**Band gap and density in a set of crystals of space group P6_3/mmc**

The band gap and density shown here for 6 crystals of space group P6_3/mmc were obtained by calculation, with PBE as the method and VASP as the program.

```
crystal  band gap (eV)  density (g/cm³)
AlTl3             0.00              9.3
In2Ge             0.00              6.6
SnSe              0.46              4.8
B5As2             0.00              4.0
TiS2              0.24              3.0
CsH               2.96              2.8
```

There is an inverse tendency here: a higher density usually comes with a smaller band gap. SnSe does not fit this tendency: its density is higher than that of B5As2 (4.8 g/cm³ against 4.0 g/cm³), yet its band gap is larger (0.46 eV against 0.00 eV).